Point defects in crystals that contain zirconium: distance to the site's neighbours and change in volume per atom

This table covers 9 point defects in crystals that contain zirconium. It shows distance to the site's neighbours and change in volume per atom. These were computed with r2SCAN+D3(BJ), using GPAW.

| crystal | crystal structure | defect | mean distance to neighbours (Å) | change in volume (%) |
|---|---|---|---|---|
| ZrSnSe4 | P-3m1 | In-doped, cell of 24 atoms | 2.736 | −0.30 |
| ZrHfSe2S2 | P-3m1 | V-doped, cell of 24 atoms | 2.467 | −2.70 |
| ZrTiPt2Te8 | P2/m | 12.5% Bi | 2.768 | 0.98 |
| ZrSnSeS3 | P3m1 | Cl-doped, cell of 24 atoms | 2.760 | 0.82 |
| ZrSn3Se8 | P-3m1 | 12.5% I | 3.063 | 7.17 |
| ZrCl3 | P6_3/mcm | 25% Hf | 2.508 | −0.31 |
| ZrHfS4 | P-3m1 | Se-doped, cell of 24 atoms | 2.664 | 0.91 |
| ZrTiSeS3 | P3m1 | Hf-doped, cell of 24 atoms | 2.526 | −0.12 |
| ZrHf4S10 | C2/m | 10% As | 2.706 | −0.48 |

- The largest distance to the site's neighbours in the table belongs to ZrSn3Se8 with 12.5% I. The smallest belongs to V-doped ZrHfSe2S2.
- Crystals with a larger change in volume per atom mostly have a larger distance to the site's neighbours as well.
- The tendency does not hold for Se-doped ZrHfS4 and In-doped ZrSnSe4. The change in volume per atom is 0.91 % for Se-doped ZrHfS4 and −0.30 % for In-doped ZrSnSe4. The distance to the site's neighbours is 2.664 Å for Se-doped ZrHfS4 and 2.736 Å for In-doped ZrSnSe4, so smaller for Se-doped ZrHfS4.
- The mean distance to the site's neighbours is 2.853 Å for the 3 crystals that contain tin, and 2.607 Å for the others.